**Crystals of space group P4/mmm that contain phosphorus: formation energy, density and mean nearest-neighbour distance**

For 7 crystals of space group P4/mmm that contain phosphorus I ran PBEsol calculations in SIESTA 5.4.2. The table shows the resulting formation energy, density and mean nearest-neighbour distance.

```json
[
  {"crystal": "Y2PCl3", "formation energy (eV/atom)": -1.9587, "density (g/cm³)": 3.363, "mean nearest-neighbour distance (Å)": 2.65},
  {"crystal": "Li2InPTe", "formation energy (eV/atom)": -0.4926, "density (g/cm³)": 4.414, "mean nearest-neighbour distance (Å)": 2.60},
  {"crystal": "CuGePF", "formation energy (eV/atom)": -0.5989, "density (g/cm³)": 5.324, "mean nearest-neighbour distance (Å)": 2.24},
  {"crystal": "LiCu4Bi2P", "formation energy (eV/atom)": 0.1210, "density (g/cm³)": 7.156, "mean nearest-neighbour distance (Å)": 2.48},
  {"crystal": "Y2PBr2Cl", "formation energy (eV/atom)": -1.8153, "density (g/cm³)": 4.082, "mean nearest-neighbour distance (Å)": 2.74},
  {"crystal": "Y2PBr3", "formation energy (eV/atom)": -1.7138, "density (g/cm³)": 4.355, "mean nearest-neighbour distance (Å)": 2.76},
  {"crystal": "LiCu4Sb2P", "formation energy (eV/atom)": 0.0851, "density (g/cm³)": 5.644, "mean nearest-neighbour distance (Å)": 2.46}
]
```

- The density ranges from 3.363 g/cm³ for Y2PCl3 up to 7.156 g/cm³ for LiCu4Bi2P.
- I see a tendency for a higher formation energy to come with a higher density, with a few entries that don't follow it.
- It doesn't hold for every pair. For Li2InPTe I get a formation energy of −0.4926 eV/atom and a density of 4.414 g/cm³, for CuGePF a formation energy of −0.5989 eV/atom and a density of 5.324 g/cm³, so Li2InPTe has the higher formation energy but its density is lower.

These results don't settle whether each crystal can be made, and some of them are purely hypothetical.